## Crystals that contain fluorine: effective electron mass, refractive index, maximum zone-centre phonon frequency without LO shift and density

The table lists 11 crystals that contain fluorine with their effective electron mass, refractive index, maximum zone-centre phonon frequency without LO shift and density. All values were calculated with PBEsol in Quantum ESPRESSO.

| crystal | electron mass (mₑ) | long-wavelength refractive index | max. phonon at Γ, no LO shift (cm⁻¹) | density (g/cm³) |
|---|---|---|---|---|
| LiHF2 (R-3m) | 0.7 | 1.4 | 1904.33 | 2.3 |
| YHF2 (P4/mmm) | 1.8 | 1.5 | 1359.18 | 2.7 |
| MgF2 (P6_222) | 0.7 | 1.2 | 621.43 | 1.6 |
| MgF2 (P3_121) | 0.7 | 1.2 | 620.20 | 1.6 |
| K2PdF6 (Fm-3m) | 2.0 | 1.5 | 599.64 | 3.5 |
| InF3 (R-3c) | 0.5 | 1.5 | 585.20 | 4.7 |
| KClF4 (I4/mcm) | 1.6 | 1.5 | 549.39 | 2.5 |
| Rb2InAgF6 (Fm-3m) | 0.4 | 1.6 | 490.39 | 4.8 |
| MgF2 (Pa-3) | 0.5 | 1.5 | 452.69 | 3.4 |
| SrZnNF (P4/nmm) | 0.3 | 2.4 | 436.14 | 5.5 |
| CsF (rock salt) | 0.4 | 1.6 | 114.87 | 4.8 |

- A higher maximum zone-centre phonon frequency without LO shift tends to go with a larger effective electron mass. The rule does not hold for every pair.
- Against the trend, the effective electron mass of LiHF2 is smaller than that of K2PdF6, at 0.7 mₑ against 2.0 mₑ. This holds although the maximum zone-centre phonon frequency without LO shift of LiHF2 is higher, at 1904.33 cm⁻¹ against 599.64 cm⁻¹.
- The effective electron mass ranges from 0.3 mₑ for SrZnNF to 2.0 mₑ for K2PdF6.